Listed below are the mean nearest-neighbour distance, work function and surface energy of 10 films with (100) faces, as calculated with PBE using Quantum ESPRESSO 7.5.

```
crystal          crystal structure    film  mean nearest-neighbour distance (Å)  work function (eV)  surface energy (J/m²)
Ti5C2N3(100)                  C2/m  17.5 Å                               2.0666               4.188                  3.836
Ti2PdPtSi2(100)             Pmn2_1   7.6 Å                               2.4662               4.495                  2.207
TiSi(100)                     Cmmm  10.9 Å                               2.6221               3.875                  1.587
PdSi(100)                     Pnma  11.2 Å                               2.4333               4.846                  1.498
WP2(100)                      C2/m   3.7 Å                               2.4383               4.708                  1.482
Zr2SiPb(100)                Pmn2_1   8.0 Å                               2.7546               3.791                  1.288
Hf2SiPb(100)                Pmn2_1   4.0 Å                               2.7698               4.256                  1.041
BaS2(100)                     Cmmm   6.5 Å                               2.6458               3.576                  0.884
PdSn2Pb2(100)                 P2/c  12.0 Å                               2.8496               3.857                  0.262
TaNbTe8(100)                  P422  13.3 Å                               2.8996               4.670                  0.109
```

In general, a higher surface energy is accompanied by a smaller mean nearest-neighbour distance. One deviation from the trend is found when Ti2PdPtSi2(100) is compared with PdSi(100): with a higher surface energy (2.207 J/m² against 1.498 J/m²), Ti2PdPtSi2(100) nevertheless has a mean nearest-neighbour distance that is larger (2.4662 Å against 2.4333 Å). With 2.8996 Å, TaNbTe8(100) has the largest mean nearest-neighbour distance of all crystals in the table, whereas the mean nearest-neighbour distance of Ti5C2N3(100) is smallest, at 2.0666 Å.